**Calculated distance to the site's neighbours, change in volume per atom and maximum gap near the Fermi level for point defects in crystals that contain selenium**

This table holds the distance to the site's neighbours, change in volume per atom and maximum gap near the Fermi level of 10 point defects in crystals that contain selenium, calculated with GFN1-xTB in tblite.

<table>
<tr><th>crystal</th><th>crystal structure</th><th>defect</th><th>mean distance to neighbours (Å)</th><th>change in volume (%)</th><th>max. gap near the Fermi level (eV)</th></tr>
<tr><td>WMoSe3S</td><td>P3m1</td><td>Bi-doped, cell of 24 atoms</td><td>2.9944</td><td>3.03</td><td>0.529</td></tr>
<tr><td>ZrSeS</td><td>Imma</td><td>Cl-doped, cell of 24 atoms</td><td>2.8300</td><td>0.78</td><td>0.645</td></tr>
<tr><td>WMoSe4</td><td>P-3m1</td><td>Br-doped, cell of 36 atoms</td><td>2.7940</td><td>0.30</td><td>0.602</td></tr>
<tr><td>WMoSe2S2</td><td>R3m</td><td>Sb-doped, cell of 24 atoms</td><td>2.7549</td><td>-1.54</td><td>0.288</td></tr>
<tr><td>ZrSe2</td><td>Pca2_1</td><td>S-doped, cell of 24 atoms</td><td>2.7235</td><td>-0.79</td><td>0.411</td></tr>
<tr><td>Mo4Se5S3</td><td>Pm</td><td>10% As</td><td>2.6201</td><td>-3.67</td><td>0.596</td></tr>
<tr><td>W2Mo2SeS7</td><td>P3m1</td><td>14.3% P</td><td>2.5473</td><td>-2.43</td><td>0.404</td></tr>
<tr><td>W3MoSe4S4</td><td>Cm</td><td>As-doped, cell of 24 atoms</td><td>2.5426</td><td>-3.10</td><td>0.539</td></tr>
<tr><td>W4SeS7</td><td>Cm</td><td>7.14% P</td><td>2.4583</td><td>-1.73</td><td>0.882</td></tr>
<tr><td>WMoSeS3</td><td>P3m1</td><td>V-doped, cell of 24 atoms</td><td>2.3799</td><td>-2.55</td><td>0.378</td></tr>
</table>

Set side by side, the maximum gaps near the Fermi level and changes in volume per atom of these crystals show no clear pattern. I split the table: the 7 crystals that contain molybdenum average 0.477 eV in maximum gap near the Fermi level, the remaining ones 0.646 eV.

Of all entries, W4SeS7 with 7.14% P comes out with the largest maximum gap near the Fermi level (0.882 eV). The smallest maximum gap near the Fermi level is that of Sb-doped WMoSe2S2, at 0.288 eV. Similar maximum gap near the Fermi level does not mean similar change in volume per atom here: Br-doped WMoSe4 (0.602 eV, 0.30 %) and Mo4Se5S3 with 10% As (0.596 eV, -3.67 %).